## Work function and density of states near the Fermi level of films that contain vanadium

Here we compare 14 films that contain vanadium by their work function and density of states near the Fermi level. Every value comes from an LDA calculation in CP2K. Before these calculations, PBE relaxes the crystal structures.

| crystal | crystal structure | film | work function (eV) | DOS within 0.2 eV of the Fermi level (states/eV per atom) |
|---|---|---|---|---|
| VCoNiSi6(100) | I4mm | 7.2 Å | 4.810 | 0.5 |
| VMoN2(10-10) | P6_3/mmc | 7.3 Å | 5.095 | 0.5 |
| VB2(11-20) | P6/mmm | 4.5 Å | 5.798 | 0.5 |
| VO2(001) | rutile | 5.7 Å | 5.287 | 0.5 |
| V3B2(100) | P4/mbm | 11.5 Å | 4.456 | 0.6 |
| TiVGe4(110) | F222 | 6.5 Å | 4.417 | 0.7 |
| V3CN2(10-10) | P-3m1 | 7.6 Å | 4.647 | 0.7 |
| V2AlC(10-10) | P6_3/mmc | 12.6 Å | 4.020 | 0.8 |
| TiVSi4(110) | F222 | 6.1 Å | 4.487 | 0.8 |
| VNi4Mo(110) | C2/m | 9.8 Å | 4.719 | 1.0 |
| TiVCo2Si2(100) | Pmn2_1 | 7.2 Å | 4.738 | 1.2 |
| VNi2(100) | Immm | 6.3 Å | 4.584 | 1.2 |
| VCoSi(010) | Pnma | 7.1 Å | 4.953 | 1.4 |
| V2Cl(001) | C222 | 5.7 Å | 4.964 | 2.4 |

The largest work function belongs to VB2(11-20) (5.798 eV) and the smallest to V2AlC(10-10) (4.020 eV). We find no obvious pattern linking the density of states near the Fermi level to the work function across the table.